## The maximum atomic spin moments of crystals that contain niobium

For 15 crystals that contain niobium we compute the maximum atomic spin moments with LDA, using GPAW, and collect the results in the table below. A relaxation with rev-vdW-DF2 precedes these calculations and fixes the crystal structures. Unlike the other columns, the mean atomic mass requires no calculation, since the formula determines it.

```
crystal	max. spin moment of an atom (μB)	mean atomic mass (u)
NbMnI6 (P-31m)	3.900	113.7
NbFeTe4 (P2/m)	0.988	109.9
NbVTe2Se2 (P-6m2)	0.622	92.8
NbMoTe2SeS (P3m1)	0.000	92.5
TaNbCr2Se8 (Pm)	2.312	84.1
NbReSe2S2 (P3m1)	0.235	83.5
NbMnBr6 (P-31m)	3.941	78.4
NbFeSe4 (P2/m)	0.824	77.4
NbFeSe4 (P-6m2)	1.524	77.4
NbCrSe4 (Pmn2_1)	2.218	76.8
NbReS4 (P-6m2)	0.000	67.9
NbReMo2S8 (P3m1)	0.061	60.6
NbFeS4 (P2/m)	0.801	46.2
NbMnS4 (Amm2)	2.067	46.0
NbMnCl6 (P-31m)	3.945	45.1
```

We see a steady rise in the maximum atomic spin moment when a single element moves down its group: NbFeS4 0.801 μB, NbFeSe4 (P2/m) 0.824 μB, NbFeTe4 0.988 μB. Knowing the maximum atomic spin moment of a crystal in this table tells little about its mean atomic mass. NbMnBr6 and NbMnCl6 have nearly the same maximum atomic spin moment, 3.941 μB and 3.945 μB, yet their mean atomic mass differs clearly: 78.4 u against 45.1 u. The 4 crystals that contain manganese have a mean maximum atomic spin moment of 3.463 μB, the others one of 0.871 μB.